Mean nearest-neighbour distance and surface energy in films with (010) faces

The table lists the calculated mean nearest-neighbour distance and surface energy of 17 films with (010) faces, obtained with PET-MAD-S 1.6 in UPET 0.3.1.

| crystal | crystal structure | film | mean nearest-neighbour distance (Å) | surface energy (J/m²) |
|---|---|---|---|---|
| LaSeBr(010) | Pnma | 4.5 Å | 2.950 | 0.186 |
| CdAg2Sn(010) | P2_1/m | 9.6 Å | 2.921 | 0.639 |
| TaW(010) | Cmmm | 13.9 Å | 2.749 | 2.905 |
| Ge2SnTe2Se(010) | P3m1 | 8.5 Å | 2.747 | 0.286 |
| TiAl2(010) | Cmmm | 18.1 Å | 2.722 | 1.701 |
| TiW(010) | Cmmm | 13.7 Å | 2.692 | 2.595 |
| TaNbGa6(010) | C2/m | 5.7 Å | 2.645 | 1.700 |
| W3Mo2(010) | Fmmm | 4.5 Å | 2.595 | 3.196 |
| TaWSi(010) | Ima2 | 9.0 Å | 2.517 | 3.363 |
| RuWP2(010) | Pmn2_1 | 17.4 Å | 2.420 | 2.406 |
| Pt2SiGe(010) | Pmc2_1 | 18.3 Å | 2.419 | 1.792 |
| PbF2(010) | Pnma | 5.8 Å | 2.373 | 0.403 |
| Cu2SnS3(010) | Cc | 11.4 Å | 2.293 | 0.505 |
| Y2ScInN4(010) | Cm | 8.4 Å | 2.191 | 2.347 |
| ZrHfNbN3(010) | Imm2 | 6.8 Å | 2.184 | 1.331 |
| Ta2O5(010) | Cmmm | 6.5 Å | 1.923 | 0.795 |
| SiC(010) | Cm | 8.4 Å | 1.709 | 1.232 |

SiC(010) has the smallest mean nearest-neighbour distance (1.709 Å), and LaSeBr(010) the largest (2.950 Å). The table shows no clear relation between surface energy and mean nearest-neighbour distance.